The table lists the maximum atomic spin moment and degree of spin polarisation near the Fermi level of 15 crystals of two elements, calculated with rev-vdW-DF2 in VASP. The crystal structures used here had previously been relaxed with PBEsol.

```
crystal,structure,max. spin moment of an atom (μB),degree of spin polarisation (%)
YFe5,P6/mmm,1.928,1.7
HfCo,CsCl type,0.677,11.9
Co2Mo,cubic Laves,0.473,14.9
FeCo2,P-6m2,1.567,16.3
CoGe,R-3m,0.209,17.0
AlCo,R-3m,0.589,19.8
YNi5,P6/mmm,0.319,20.4
NiAg,R-3m,0.291,47.4
NiAg,P4/mmm,0.293,53.8
CoCu,C2/m,1.506,61.1
CoCu,R-3m,1.528,65.5
CoCu,CsCl type,1.392,71.8
Co7Pd,Fmmm,1.662,73.7
YCo5,P6/mmm,1.429,74.6
LaCo5,P6/mmm,1.427,79.4
```

YFe5 and CoGe mark the two ends of the maximum atomic spin moment range, at 1.928 μB and 0.209 μB respectively. A comparison of the degree of spin polarisation near the Fermi level and maximum atomic spin moment columns reveals no consistent trend. The 3 crystals that contain nickel have a mean maximum atomic spin moment of 0.301 μB, compared with 1.199 μB for the others.